All 12 films with (11-20) faces in the table were run through CP2K 2026.2 with optB88-vdW to obtain their ionisation energy, electron affinity and band gap.

| crystal | crystal structure | film | ionisation energy (eV) | electron affinity (eV) | band gap (eV) |
|---|---|---|---|---|---|
| Y6Sc3Al3Se4O14(11-20) | – | 8 Å, Se at the surface | 6.9 | 4.5 | 2.35 |
| Hf2CN4(11-20) | P-3m1 | 8.8 Å | 5.2 | 3.3 | 1.94 |
| ZnSiN2(11-20) | P3m1 | 6.1 Å | 5.6 | 4.4 | 1.26 |
| Y2ScAlO6(11-20) | – | 8 Å, O at the surface | 6.5 | 2.8 | 3.65 |
| AlGaAsN(11-20) | P3m1 | 7.1 Å | 5.2 | 4.8 | 0.48 |
| InAlSb2(11-20) | P3m1 | 6.7 Å | 5.0 | 4.4 | 0.60 |
| ZnCdTeSe(11-20) | R3m | 4.3 Å | 5.7 | 3.6 | 2.07 |
| Si2GeC(11-20) | P6_3mc | 6.9 Å | 4.5 | 4.0 | 0.50 |
| SnPbSe2(11-20) | R-3m | 4.3 Å | 4.8 | 3.5 | 1.31 |
| CdTe(11-20) | wurtzite | 6.9 Å | 5.6 | 3.9 | 1.76 |
| AlInSbN(11-20) | P3m1 | 3.9 Å | 5.2 | 3.8 | 1.38 |
| Li2ClF(11-20) | P3m1 | 10.7 Å | 7.4 | 2.0 | 5.44 |

Looking down the ionisation energy column, the values run from 4.5 eV for Si2GeC(11-20) to 7.4 eV for Li2ClF(11-20). Crystals with a larger band gap tend to have a higher ionisation energy as well, though not in every case. An exception is SnPbSe2(11-20) against AlGaAsN(11-20). Its band gap is larger (1.31 eV against 0.48 eV), yet its ionisation energy is lower (4.8 eV against 5.2 eV). Also off the trend are Hf2CN4(11-20) and ZnSiN2(11-20). The band gap of Hf2CN4(11-20) is larger (1.94 eV against 1.26 eV), while its ionisation energy is lower than that of ZnSiN2(11-20) (5.2 eV against 5.6 eV).